Calculated values of basal-plane phonon-limited resistivity at 300 K, bulk modulus and Debye temperature are given for 14 crystals that contain titanium. The calculations used PBEsol in the unnamed code.

\begin{tabular}{lrrr}
\hline
crystal & basal-plane phonon-limited resistivity at 300 K (μΩ cm) & bulk modulus (GPa) & elastic Debye temperature (K) \\
\hline
TiMo3N4 (P-6m2) & 26.5 & 353.7 & 808.6 \\
TiNbMo2N4 (P3m1) & 33.6 & 340.0 & 791.1 \\
Ti4CN2 (I4/mmm) & 31.7 & 239.6 & 775.4 \\
HfTi2CN2 (I4mm) & 15.4 & 273.7 & 728.3 \\
TiTa2NbC4 (I-4m2) & 16.1 & 321.1 & 689.7 \\
ZrHfTiN3 (P3m1) & 17.4 & 276.1 & 645.1 \\
TiAl5Co (P4/mmm) & 10.7 & 120.6 & 610.6 \\
Ti2AlB (P6\_3/mmc) & 24.6 & 116.6 & 602.1 \\
TiMoN (I-4m2) & 48.6 & 238.4 & 588.9 \\
Ti5Al4Cu (P4/mmm) & 19.3 & 123.9 & 524.7 \\
TiTa2Si2 (P4/mbm) & 28.6 & 205.0 & 486.9 \\
Zr3Ti3SiGe2 (P-62m) & 79.4 & 142.3 & 470.7 \\
TiAl5Ir (P4/mmm) & 19.4 & 125.5 & 460.5 \\
Ti2Al2Cu2PdPt (P-4m2) & 84.5 & 170.3 & 322.0 \\
\hline
\end{tabular}

Of all the entries, TiMo3N4 has the highest Debye temperature, at 808.6 K. The lowest Debye temperature, 322.0 K, is found for Ti2Al2Cu2PdPt. As a tendency, a higher bulk modulus goes with a higher Debye temperature.

For Ti2Al2Cu2PdPt and Ti2AlB the order is different: Ti2Al2Cu2PdPt has the higher bulk modulus (170.3 GPa versus 116.6 GPa), while its Debye temperature (322.0 K) is lower than that of Ti2AlB (602.1 K). The 6 crystals that contain nitrogen have a mean Debye temperature of 722.9 K, against 520.9 K for the others. Not all of these crystals need be makeable, as calculations of this kind do not show that, and some exist only on paper.